## Calculated gap between filled and empty levels, maximum atomic spin moment and maximum shift of a host atom of point defects in crystals that contain magnesium

We calculated the gap between filled and empty levels, maximum atomic spin moment and maximum shift of a host atom of 7 point defects in crystals that contain magnesium using PBEsol as implemented in VASP. The table below collects the values.

```
crystal     crystal structure                                             defect  gap between filled and empty levels (eV)  max. spin moment of an atom (μB)  max. shift of a host atom (Å)
Mg2SiSnN4                 I-4         Mg vacancy (site 1 of 2), cell of 31 atoms                                     0.000                             0.309                           0.19
LiMgN                    Pnma                       Mg vacancy, cell of 23 atoms                                     0.000                             0.262                           2.27
BaSrMgTeO6              F-43m                       Te vacancy, cell of 39 atoms                                     0.000                             0.684                           0.22
MgSnO3                    R-3                Mg-on-Sn antisite, cell of 40 atoms                                     0.000                             0.194                           0.08
MgCdSn2O6                  R3  Cd-on-Sn antisite (site 2 of 2), cell of 40 atoms                                     0.237                             0.220                           0.13
Sr2MgH6                 P-3m1                        H vacancy, cell of 26 atoms                                     0.392                             0.037                           0.09
Li6MgCl8                Fm-3m         Cl vacancy (5-fold site), cell of 29 atoms                                     0.460                             0.058                           0.16
```

No crystal in the table exceeded the maximum shift of a host atom of the Mg vacancy in LiMgN, which came to 2.27 Å, and none fell below the 0.08 Å of the Mg-on-Sn antisite in MgSnO3. Crystals with a larger maximum atomic spin moment mostly had a larger maximum shift of a host atom as well. Not every pair followed this tendency. The Mg vacancy in Mg2SiSnN4 had the larger maximum atomic spin moment (0.309 μB against 0.262 μB for the Mg vacancy in LiMgN), yet its maximum shift of a host atom was smaller: 0.19 Å against 2.27 Å.